Crystals of three elements: minimum direct gaps

The minimum direct gaps in the following table were computed in GPAW with PBEsol, for 14 crystals of three elements. These values were computed on structures that had already been relaxed with r2SCAN. The mean atomic mass needs no calculation of this kind, since it follows from the formula of each crystal.

```
crystal           structure  mean atomic mass (u)  minimum direct gap (eV)
BaPb3O4                I4mm                   103                     2.15
ZnSnO3                  R3c                    46                     1.22
YNbO4                 P-4m2                    41                     2.07
Ge3Sn3N8               R-3m                    49                     0.96
LaNbO4                 Cmmm                    49                     2.36
Mg5Te3Se2              C2/m                    66                     0.89
PbZrO3     cubic perovskite                    69                     2.31
Al2SbP                  R3m                    52                     0.39
LuNbO4                P-4m2                    55                     1.94
B2SbP                 P-4m2                    44                     0.71
WGeO5                  I4mm                    48                     2.22
NbAlO4                P-4m2                    31                     2.18
PtSnO4                 P2/m                    63                     0.41
ZrWO5                  I4mm                    51                     1.16
```

LaNbO4 has the largest minimum direct gap in the table, 2.36 eV, and Al2SbP the smallest, 0.39 eV. Knowing the mean atomic mass of one of these crystals doesn't tell you much about its minimum direct gap. For the 10 crystals that contain oxygen, the average minimum direct gap is 1.80 eV. For all the others it is 0.74 eV.